Crystals that contain tellurium and their calculated volume per atom and bulk modulus

Using PBE+D3(BJ) in VASP 6.6.1, we obtain the volume per atom and bulk modulus of 6 crystals that contain tellurium. The table below lists the results.

| crystal | structure | volume per atom (Å³) | bulk modulus (GPa) |
|---|---|---|---|
| AlPTe2S2 | C2 | 28.45 | 14.3 |
| HgPb2TeS2 | P3m1 | 30.16 | 26.8 |
| AsPTe3 | C2/m | 26.22 | 35.6 |
| Sb2Te2S | R3m | 28.44 | 41.5 |
| TiTe2 | CdI2 type | 25.12 | 42.0 |
| SbAsTeSe2 | R3m | 25.69 | 44.3 |

In most cases, a crystal with a higher bulk modulus has a smaller volume per atom. The tendency does not hold for HgPb2TeS2 and AlPTe2S2. With 26.8 GPa against 14.3 GPa, HgPb2TeS2 has the higher bulk modulus, yet its volume per atom is larger: 30.16 Å³ against 28.45 Å³. The 3 crystals that contain sulfur have a mean volume per atom of 29.02 Å³, the others a mean of 25.68 Å³. The volume per atom is largest for HgPb2TeS2, at 30.16 Å³, and smallest for TiTe2, at 25.12 Å³.